Calculated band gaps for crystals that contain zirconium

We calculated the band gaps of 6 crystals that contain zirconium with LAK, using VASP 6.6.1, and the results are collected in the table. Before these calculations, the structures had been relaxed with a different method, r2SCAN. The mean atomic mass comes straight from the formula and is not an outcome of the calculations.

```
crystal      structure  mean atomic mass (u)  band gap (eV)
Zr5CdPb3      P6_3/mcm                 132.2          0.000
Zr2TiPtSi4          Pm                  67.2          0.000
ZrTiPb2O6       P4/mmm                  64.9          2.218
ZrSi              Pnma                  59.7          0.000
ZrO2              Pbcn                  41.1          4.948
Zr5HfSi2O16      I-4m2                  39.4          4.425
```

The 3 crystals that contain oxygen have a mean band gap of 3.864 eV, the others one of 0.000 eV. There is an inverse tendency here: a higher mean atomic mass usually comes with a smaller band gap. One exception is ZrTiPb2O6 compared with ZrSi. Although the mean atomic mass of ZrTiPb2O6 is higher, at 64.9 u against 59.7 u, its band gap of 2.218 eV is larger than the 0.000 eV of ZrSi. It should be said that such calculations cannot tell us whether each of these crystals can actually be made. Some are known only on paper.